Calculations with PBE in VASP yield the Fermi velocity, density of states near the Fermi level, volume per atom and density for 7 crystals of space group P2/m. These values make up the table.

```
crystal,mean Fermi velocity (×10⁵ m/s),DOS within 0.2 eV of the Fermi level (states/eV per atom),volume per atom (Å³),density (g/cm³)
ScNb3,2.9,1.4,19.252,6.98
MnCo3,2.5,1.2,11.495,8.37
ScVMo2,3.6,1.1,16.288,7.33
CoCu2Pt,2.8,1.0,12.854,12.31
TiTaRu2,4.7,0.9,15.819,11.31
Fe2CoCu,3.0,0.9,11.592,8.39
Cu2AgIr,3.8,0.8,14.172,12.51
```

At 12.51 g/cm³, the density of Cu2AgIr is the highest in the table. At the other end stands ScNb3, with 6.98 g/cm³. The density mostly falls as the density of states near the Fermi level rises. One exception is CoCu2Pt. Its density of states near the Fermi level of 1.0 states/eV per atom exceeds the 0.9 states/eV per atom of Fe2CoCu, but its density (12.31 g/cm³) is higher than that of Fe2CoCu (8.39 g/cm³). The 3 crystals that contain copper have a mean density of 11.07 g/cm³. The others average 8.50 g/cm³.